### Calculated band gaps for crystals of space group P-3m1

The values in the following table are the band gaps of 9 crystals of space group P-3m1. I obtained them from WC calculations carried out in Elk 10.4.9. Before these calculations I relaxed the crystal structures with a different method, PBEsol. Mean atomic masses are taken from the formula of each crystal. They are not calculated results.

| crystal | mean atomic mass (u) | band gap (eV) |
|---|---|---|
| Mg3P2 | 27 | 1.1 |
| Y2O3 | 45 | 4.1 |
| CaMg2As2 | 48 | 1.2 |
| Ge6SeS5 | 56 | 0.0 |
| Y2SeO2 | 58 | 2.0 |
| Si2Sn | 58 | 0.0 |
| GaIn2P3 | 65 | 0.0 |
| La2SeO2 | 78 | 2.3 |
| Gd2SeO2 | 85 | 1.2 |

Averaged over the 4 crystals that contain oxygen, the band gap comes to 2.4 eV, against 0.5 eV for the rest. Between band gap and mean atomic mass there is no evident link in these data.